The numbers below are calculated, not measured: mean nearest-neighbour distance, maximum zone-centre phonon frequency without LO shift, formation energy and minimum optical phonon frequency for 6 crystals of space group P4/mmm, obtained with MACE-MPA-0 in MACE.

| crystal | mean nearest-neighbour distance (Å) | max. phonon at Γ, no LO shift (cm⁻¹) | formation energy (eV/atom) | min. optical phonon at Γ (cm⁻¹) |
|---|---|---|---|---|
| Mn6ZnAlC2 | 2.0821 | 610.99 | -0.17 | 119.73 |
| V13Co3 | 2.5474 | 264.78 | -0.09 | 122.30 |
| LiAgBrCl | 2.8050 | 141.53 | -1.10 | -165.49 |
| HfCrC2 | 2.1974 | 660.81 | -0.26 | -226.71 |
| BaCaMg2O4 | 2.1967 | 523.02 | -2.52 | -170.89 |
| BaSrHfTiO6 | 2.1711 | 770.80 | -3.38 | -252.47 |

The largest mean nearest-neighbour distance in the table belongs to LiAgBrCl (2.8050 Å). The smallest belongs to Mn6ZnAlC2 (2.0821 Å). As a rough rule, crystals with a larger mean nearest-neighbour distance here tend to have a lower maximum zone-centre phonon frequency without LO shift, though not in every case. Compare HfCrC2 with Mn6ZnAlC2. Although HfCrC2 has the larger mean nearest-neighbour distance, 2.1974 Å against 2.0821 Å, its maximum zone-centre phonon frequency without LO shift of 660.81 cm⁻¹ is higher than that of Mn6ZnAlC2, 610.99 cm⁻¹.

In the phonon table, a negative frequency is how an imaginary frequency is reported. An imaginary mode tells you that the structure is not stable in this form.